**Crystals of space group P1: density and mean nearest-neighbour distance**

For 12 crystals of space group P1 we list here the density and mean nearest-neighbour distance, which were obtained from calculations with PET-MAD-S 1.6, carried out in UPET 0.3.1.

```
crystal        density (g/cm³)  mean nearest-neighbour distance (Å)
TiO2                     1.754                                1.810
Al5Ga3As8                4.279                                2.456
Al2Ga3InAs4P2            4.480                                2.417
ScAl2InN4                4.505                                1.941
MgAg2HgAs2S6             4.811                                2.352
ZrTi3O8                  4.813                                1.891
Cd12TeSeS10              4.929                                2.558
Ga2In2SbAsP2             5.086                                2.464
Zn2Cd3HgTe6              6.046                                2.711
GaIn3Te3S                6.304                                2.882
Nb4AsP3                  6.837                                2.542
ZrHf2SnSe8               7.088                                2.653
```

A tendency can be seen between the two properties, in that a higher density usually comes with a larger mean nearest-neighbour distance. The tendency does not hold everywhere. Compared with Al5Ga3As8, ZrTi3O8 has the higher density (4.813 g/cm³ against 4.279 g/cm³) but a mean nearest-neighbour distance that is smaller, 1.891 Å against 2.456 Å. The comparison of Nb4AsP3 with Zn2Cd3HgTe6 also runs against the trend. With a density of 6.837 g/cm³, Nb4AsP3 exceeds the 6.046 g/cm³ of Zn2Cd3HgTe6 and thus has the higher density, but its mean nearest-neighbour distance (2.542 Å) is smaller than the value of 2.711 Å obtained for Zn2Cd3HgTe6. The highest density in the table belongs to ZrHf2SnSe8 and the lowest to TiO2, the two values being 7.088 g/cm³ and 1.754 g/cm³.